Electron affinity and band gap of films with (0001) faces

Listed below are 19 films with (0001) faces together with their electron affinity and band gap, as obtained from calculations with PBEsol in GPAW 26.7.0. The geometries were not optimized with the present method. They had been relaxed with PBE in advance.

| crystal | crystal structure | film | electron affinity (eV) | band gap (eV) |
|---|---|---|---|---|
| In2Se3(0001) | R-3c | 12.6 Å | 5.932 | 0.24 |
| In2S3(0001) | R-3c | 8.9 Å | 5.143 | 1.70 |
| Ge3N4(0001) | P6_3/m | 6.2 Å | 5.053 | 1.04 |
| GeO2(0001) | P3_221 | 9.6 Å | 4.842 | 3.45 |
| SiO2(0001) | P3_221 | 9.2 Å | 4.781 | 3.61 |
| GaInO3(0001) | R-3 | 9.5 Å | 4.696 | 1.69 |
| SrZnCdP2(0001) | – | 15 Å, Zn at the surface | 4.582 | 0.41 |
| Si2SO3(0001) | – | 7 Å, S at the surface | 4.359 | 2.76 |
| SiSn(0001) | P-6m2 | 7.0 Å, H-capped | 4.172 | 0.37 |
| Si2SeO3(0001) | – | 7 Å, Se at the surface | 4.135 | 2.30 |
| Ge4H(0001) | – | 13 Å, H-capped, H at the surface | 4.037 | 0.15 |
| SrCd2P2(0001) | – | 15 Å, Cd at the surface | 3.665 | 0.62 |
| Si(0001) | P6_3/mmc | 9.5 Å, H-capped | 3.581 | 0.90 |
| SrCdPbP2(0001) | – | 15 Å, Pb at the surface | 3.219 | 0.33 |
| AlGaO3(0001) | R-3 | 4.5 Å | 3.201 | 2.69 |
| SrMgCdP2(0001) | – | 15 Å, Mg at the surface | 2.847 | 1.02 |
| Al2O3(0001) | R-3c | 6.6 Å | 2.073 | 4.93 |
| MgGeO3(0001) | R-3 | 4.6 Å | 1.789 | 3.30 |
| MgSiO3(0001) | R-3 | 4.6 Å | 1.194 | 3.35 |

For the crystals considered here, the electron affinity and the band gap vary largely independently of each other. The electron affinity ranges from 1.194 eV for MgSiO3(0001) to 5.932 eV for In2Se3(0001).